## Calculated maximum atomic spin moment and formation energy of crystals of space group Pmmn

I computed the maximum atomic spin moment and formation energy of 14 crystals of space group Pmmn at the PBE+U level with VASP 6.6.1, and the table below summarizes the values.

| crystal | max. spin moment of an atom (μB) | formation energy (eV/atom) |
|---|---|---|
| NaLi4VO4 | 1.9 | -2.084 |
| V4Tl3O8 | 1.9 | -1.987 |
| CrTl5O4 | 2.0 | -1.073 |
| CaCr3O7 | 2.3 | -2.153 |
| SrCr3O7 | 2.4 | -2.154 |
| BaCr3O7 | 2.4 | -2.158 |
| NaCrAg4O4 | 2.9 | -0.842 |
| CsRbCr2F8 | 2.9 | -3.104 |
| CsNa2FeO3 | 4.1 | -1.531 |
| EuY3Pd4Ge4 | 6.7 | -0.923 |
| EuIn3Au3 | 6.7 | -0.480 |
| GdGaIn5Pt3 | 6.9 | -0.510 |
| Gd3Hg6Ge5 | 6.9 | -0.209 |
| GdNi3Sn6 | 7.0 | -0.237 |

The formation energy ranges from -3.104 eV/atom for CsRbCr2F8 to -0.209 eV/atom for Gd3Hg6Ge5. Crystals with a larger maximum atomic spin moment tend to have a higher formation energy as well, although the trend is not without exceptions. This does not hold for CsRbCr2F8 and V4Tl3O8. Although the maximum atomic spin moment of CsRbCr2F8 is larger (2.9 μB compared with 1.9 μB), its formation energy of -3.104 eV/atom is lower than the -1.987 eV/atom of V4Tl3O8.